For 6 films with (100) faces I give here the ionisation energy and band gap. The values come from my own calculations with HSE06, run in VASP 6.6.1. The structures used here had been relaxed beforehand with PBEsol, not with the method of the calculations themselves.

| crystal | crystal structure | film | ionisation energy (eV) | band gap (eV) |
|---|---|---|---|---|
| AlGa4As5(100) | I-4 | 18.0 Å | 4.7 | 1.35 |
| SnO2(100) | – | 12 Å, O at the surface | 9.2 | 2.94 |
| GeO2(100) | rutile | 8.9 Å | 9.8 | 3.95 |
| MgHg2Te2S(100) | Imm2 | 4.5 Å | 5.7 | 1.84 |
| HfTiO4(100) | Pmma | 7.8 Å | 7.8 | 3.94 |
| Pb2SeS(100) | Pmn2_1 | 4.3 Å | 5.2 | 2.26 |

- A higher ionisation energy mostly goes with a larger band gap in this table.
- The band gap of SnO2(100) is smaller than that of HfTiO4(100) (2.94 eV against 3.94 eV), even though SnO2(100) has the higher ionisation energy (9.2 eV against 7.8 eV).
- Taking only the 3 crystals that contain oxygen, I get a mean band gap of 3.61 eV. For the rest the mean is 1.82 eV.
- The largest band gap in the table belongs to GeO2(100) (3.95 eV), the smallest to AlGa4As5(100) (1.35 eV).